The table lists mean nearest-neighbour distance, bulk modulus and density for 17 crystals of space group P4/mmm. I calculated all values with PBEsol in VASP.

\begin{tabular}{lrrr}
\hline
crystal & mean nearest-neighbour distance (Å) & bulk modulus (GPa) & density (g/cm³) \\
\hline
Cu2AgN & 1.94 & 114.9 & 6.86 \\
HfVCN & 2.14 & 279.8 & 10.16 \\
Lu3InN4 & 2.32 & 190.4 & 11.20 \\
NiPtSi4 & 2.38 & 155.9 & 6.98 \\
CoNiSi2 & 2.39 & 216.2 & 6.77 \\
MnAl2 & 2.48 & 109.2 & 3.87 \\
TiAlCo2 & 2.49 & 190.4 & 6.68 \\
GaPt5P & 2.52 & 246.5 & 17.16 \\
Al2AsP & 2.57 & 98.6 & 3.90 \\
LiAsSe2 & 2.63 & 66.2 & 5.19 \\
ScAlIr2 & 2.68 & 212.3 & 12.86 \\
NbPtRh2 & 2.73 & 286.4 & 14.08 \\
ScAl2Rh & 2.75 & 127.7 & 5.30 \\
TaPd & 2.78 & 230.7 & 15.14 \\
TiTaAl2 & 2.80 & 142.6 & 7.35 \\
TaNb & 2.83 & 197.0 & 12.95 \\
Sr2SeS & 3.05 & 48.9 & 4.20 \\
\hline
\end{tabular}

Crystals with a higher density mostly have a higher bulk modulus too. Lu3InN4 and CoNiSi2 go against this. Lu3InN4 has the higher density (11.20 g/cm³ against 6.77 g/cm³), yet its bulk modulus is lower: 190.4 GPa against 216.2 GPa.